**Table of crystals that contain zirconium with their computed minimum optical phonon frequency, elastic constant C11 and Debye temperature**

The table below lists 17 crystals that contain zirconium with their minimum optical phonon frequency, elastic constant C11 and Debye temperature. All of these values come from MACE-MPA-0 calculations run in MACE.

| crystal | min. optical phonon at Γ (cm⁻¹) | C11 (GPa) | elastic Debye temperature (K) |
|---|---|---|---|
| NaNdZr2O6 (Fm-3m) | -276.14 | 337.54 | 536.8 |
| ZrHfTaN3 (P-3m1) | 43.39 | 431.75 | 435.6 |
| Zr5Bi3Sb (P6_3/mcm) | 50.79 | 172.42 | 261.3 |
| Ba4Zr3SnO12 (P4/mmm) | 55.94 | 270.12 | 491.6 |
| Zr3Sn3N8 (R3) | 64.59 | 138.01 | 278.0 |
| CaZrPI (R3m) | 73.07 | 79.97 | 258.4 |
| ZrTi5CrN7 (I4mm) | 75.85 | 414.69 | 715.5 |
| Ba3Zr2HfO9 (P-3m1) | 82.44 | 267.74 | 487.8 |
| ZrCdO3 (R3c) | 82.50 | 267.03 | 434.2 |
| Zr3Ge3N8 (R3) | 87.27 | 172.72 | 409.1 |
| ZrMoN2 (P6_3/mmc) | 95.12 | 506.34 | 605.7 |
| ZrTiMoN3 (I4mm) | 100.66 | 443.02 | 572.2 |
| Mg4ZrSnO8 (F-43m) | 134.32 | 188.62 | 540.8 |
| Zr2HfCN2 (I4/mmm) | 136.28 | 492.81 | 615.3 |
| ZrCrN2 (P-6m2) | 169.52 | 315.15 | 540.9 |
| Zr2CN (P4/mmm) | 176.24 | 496.28 | 723.6 |
| ZrAl3 (Cu3Au type) | 195.62 | 169.56 | 493.3 |

Of all the crystals here, ZrMoN2 has the highest elastic constant C11, at 506.34 GPa, and CaZrPI has the lowest, at 79.97 GPa. In general, a higher elastic constant C11 comes with a higher Debye temperature in this table, with some exceptions. Not every pair fits. For ZrHfTaN3 the elastic constant C11 is 431.75 GPa and for Mg4ZrSnO8 it is 188.62 GPa, so ZrHfTaN3 is ahead there. Its Debye temperature, however, is lower: 435.6 K for ZrHfTaN3, 540.8 K for Mg4ZrSnO8. Look also at ZrCdO3 and ZrAl3. Here ZrCdO3 has the higher elastic constant C11, 267.03 GPa against 169.56 GPa, while its Debye temperature, at 434.2 K, is lower than that of ZrAl3, which is 493.3 K. Averaged over the 9 crystals that contain nitrogen, the elastic constant C11 is 378.97 GPa. Over the remaining crystals it is 219.12 GPa.

A quick reading rule for phonon tables like this one is that negative means imaginary. An imaginary frequency, in turn, means the structure is not stable in the form we gave it. One caution: from calculations like these we cannot tell whether all of these crystals can be made, and some of them exist only on paper.